# Density and volume per atom of crystals that contain dysprosium

Listed below are 8 crystals that contain dysprosium with their density and volume per atom, as computed with SevenNet-l3i5 in SevenNet. The column of mean atomic mass depends only on the formula of each crystal, not on the calculations.

| crystal | density (g/cm³) | mean atomic mass (u) | volume per atom (Å³) |
|---|---|---|---|
| DyBi2O4F (P4/mmm) | 8.597 | 82.9 | 16.02 |
| DyCoSi (Pnma) | 8.314 | 83.2 | 16.61 |
| DyAs (rock salt) | 7.970 | 118.7 | 24.73 |
| DyPtBi (half-Heusler) | 12.279 | 188.9 | 25.54 |
| Dy2CF2 (P-3m1) | 8.326 | 75.0 | 14.96 |
| DyLuPt2Bi2 (P-4m2) | 12.601 | 190.9 | 25.16 |
| DyFeCo4 (P-6m2) | 9.019 | 75.7 | 13.93 |
| NaDyPd6O8 (Pm-3) | 7.988 | 59.5 | 12.37 |

- The volume per atom and the mean atomic mass tend to increase together across the table.
- Contrary to this tendency, the mean atomic mass of DyPtBi (188.9 u) is lower than that of DyLuPt2Bi2 (190.9 u), even though the volume per atom of DyPtBi (25.54 Å³) is larger than that of DyLuPt2Bi2 (25.16 Å³).
- The volume per atom of DyAs (24.73 Å³) is close to that of DyLuPt2Bi2 (25.16 Å³). Their mean atomic mass, however, differs clearly, at 118.7 u and 190.9 u.
- Among the crystals, the 3 that contain bismuth average 22.24 Å³ in volume per atom, against 16.52 Å³ for the remainder.